For 12 point defects in crystals that contain lanthanum, gap between filled and empty levels and defect formation energy were calculated with PBE in VASP 6.6.1 and are tabulated below.

| crystal | crystal structure | defect | gap between filled and empty levels (eV) | defect formation energy (eV) |
|---|---|---|---|---|
| La3CuGeSe7 | P6_3 | Cu-on-Se antisite (site 1 of 3), cell of 24 atoms | 0.0 | 3.0 |
| La2Lu2Y2O9 | P3m1 | O vacancy (next to 3 La, 3 Lu and 6 O), cell of 44 atoms | 1.1 | 6.1 |
| LaYAl2O6 | R32 | Y-on-Al antisite, cell of 40 atoms | 4.6 | 1.3 |
| La2MgGeO6 | Pmm2 | O vacancy (site 1 of 5), cell of 29 atoms | 3.0 | 3.5 |
| LaZnPO | Pmmn | P vacancy, +0.5% biaxial strain in the (100) plane, cell of 31 atoms | 0.0 | 2.2 |
| LaScTa2O8 | Cm | O vacancy (site 1 of 8), cell of 23 atoms | 0.8 | 5.8 |
| La3Al2GaO9 | P-3m1 | La vacancy (site 1 of 2), cell of 44 atoms | 0.0 | 11.4 |
| LaScNb2O8 | I-4 | Cu interstitial, cell of 25 atoms | 0.1 | 4.3 |
| LaYO3 | P3m1 | Y-on-La antisite (site 2 of 3), cell of 45 atoms | 3.9 | -0.3 |
| LaBiI6 | – | Bi vacancy, sheet, cell of 31 atoms | 0.7 | 4.2 |
| La5YO9 | P3m1 | O vacancy (site 2 of 9), cell of 44 atoms | 0.5 | 6.5 |
| LaCl3 | P6_3/m | Li interstitial, cell of 25 atoms | 0.0 | -0.1 |

Across these crystals, the gap between filled and empty levels says little about the defect formation energy. For the 4 entries that contain yttrium, the mean gap between filled and empty levels comes to 2.5 eV, compared with 0.6 eV for the rest. Defect energies are for neutral defects, with atoms exchanged with the pure elements.